For 12 crystals of space group P4mm, the density and formation energy given here were calculated with PET-OMAD-S, using UPET. No calculation enters the mean atomic mass, which is determined by the formula of each crystal.

| crystal | density (g/cm³) | formation energy (eV/atom) | mean atomic mass (u) |
|---|---|---|---|
| Ca2Li2SbAs | 2.80 | -0.705 | 48 |
| Zr2CN | 7.07 | -1.501 | 52 |
| ZnCu | 8.65 | -0.081 | 64 |
| Rb2Cu2TeSe | 5.34 | -0.510 | 84 |
| Li2PbBiP | 6.44 | -0.172 | 92 |
| BaSn2AsP | 4.80 | -0.278 | 96 |
| CsRbAgBiBr6 | 4.67 | -1.171 | 101 |
| Hf2Zn3Rh3 | 11.68 | -0.552 | 108 |
| BaScAg2Sb4 | 7.22 | -0.523 | 111 |
| InAg | 9.21 | 0.007 | 111 |
| CsLu2AsC | 6.04 | -0.327 | 114 |
| Hf2HgN2 | 10.52 | -0.903 | 117 |

Within this table, the formation energy and the density show no clear relation to each other.

The calculations do not show that every one of these crystals can be produced, and a number of them are purely hypothetical.